10 crystals that contain oxygen with their mean nearest-neighbour distance and minimum direct gap, calculated with PBEsol+U in VASP. The mean atomic mass is not calculated but taken from the formula.

| crystal | structure | mean atomic mass (u) | mean nearest-neighbour distance (Å) | minimum direct gap (eV) |
|---|---|---|---|---|
| BiFeO3 | R3c | 63 | 2.033 | 2.3 |
| HfSnO4 | I4_1md | 60 | 2.068 | 2.2 |
| LaCuO2 | R-3m | 59 | 1.944 | 3.1 |
| Ba2TiSnO6 | Amm2 | 54 | 2.162 | 2.3 |
| GaCuO2 | P6_3/mmc | 41 | 1.871 | 2.3 |
| HfTi3O8 | Cmmm | 38 | 1.980 | 2.3 |
| KLaTi2O6 | Amm2 | 37 | 2.103 | 2.4 |
| AlCuO2 | P6_3/mmc | 31 | 1.855 | 3.3 |
| Mg3Zn2O5 | I4/mmm | 28 | 2.088 | 3.5 |
| SiGeO4 | Cmmm | 27 | 1.811 | 2.8 |

Mean atomic mass tends to fall as minimum direct gap rises in this table. For LaCuO2 the minimum direct gap is larger than for HfTi3O8 (3.1 eV, 2.3 eV), but the mean atomic mass is higher (59 u, 38 u). Of all entries, Mg3Zn2O5 has the largest minimum direct gap and HfSnO4 the smallest minimum direct gap, with 3.5 eV and 2.2 eV. Crystals that contain titanium (3 of them) average 2.3 eV in minimum direct gap, against 2.8 eV for the others.